**Calculated band gap, ionisation energy and electron affinity of films with (001) faces**

Listed below are the band gap, ionisation energy and electron affinity of 14 films with (001) faces, as obtained from calculations at the PBEsol level with GPAW 26.7.0.

<table>
<tr><th>crystal</th><th>crystal structure</th><th>film</th><th>band gap (eV)</th><th>ionisation energy (eV)</th><th>electron affinity (eV)</th></tr>
<tr><td>Na4SnS4(001)</td><td>P-42_1c</td><td>10.4 Å</td><td>2.1</td><td>5.9</td><td>3.8</td></tr>
<tr><td>Ge(001)</td><td>diamond</td><td>10.1 Å, H-capped</td><td>1.1</td><td>4.7</td><td>3.6</td></tr>
<tr><td>Sr3Cd2O5(001)</td><td>–</td><td>13 Å, Cd at the surface</td><td>0.6</td><td>5.8</td><td>5.2</td></tr>
<tr><td>Si(001)</td><td>diamond</td><td>6.8 Å, H-capped</td><td>1.6</td><td>5.2</td><td>3.7</td></tr>
<tr><td>Ta2NbN5(001)</td><td>–</td><td>10 Å, Nb at the surface</td><td>1.2</td><td>4.6</td><td>3.5</td></tr>
<tr><td>KSbO2(001)</td><td>C2/c</td><td>9.2 Å</td><td>1.9</td><td>4.5</td><td>2.5</td></tr>
<tr><td>AgCl(001)</td><td>rock salt</td><td>13.6 Å</td><td>0.8</td><td>5.3</td><td>4.5</td></tr>
<tr><td>BaSrSnO4(001)</td><td>–</td><td>13 Å, Sr at the surface</td><td>2.6</td><td>4.6</td><td>2.0</td></tr>
<tr><td>MgS(001)</td><td>rock salt</td><td>5.2 Å</td><td>3.3</td><td>5.8</td><td>2.5</td></tr>
<tr><td>Li4PH(001)</td><td>I4_1/a</td><td>15.1 Å</td><td>1.2</td><td>3.4</td><td>2.2</td></tr>
<tr><td>Mg2Zn3F10(001)</td><td>–</td><td>8 Å, Mg at the surface</td><td>4.1</td><td>7.1</td><td>2.9</td></tr>
<tr><td>C(001)</td><td>Ia-3</td><td>8.9 Å, H-capped</td><td>2.5</td><td>3.4</td><td>0.9</td></tr>
<tr><td>PtI2(001)</td><td>P2_1/c</td><td>6.7 Å</td><td>0.3</td><td>5.5</td><td>5.2</td></tr>
<tr><td>NbNO(001)</td><td>P2_1/c</td><td>7.6 Å</td><td>1.6</td><td>6.9</td><td>5.3</td></tr>
</table>

The data suggest a general tendency: where the ionisation energy is higher, the electron affinity is usually larger too. One departure from the trend concerns Mg2Zn3F10(001) and AgCl(001). With 7.1 eV against 5.3 eV, Mg2Zn3F10(001) has the higher ionisation energy, but its electron affinity (2.9 eV) is smaller than that of AgCl(001) (4.5 eV).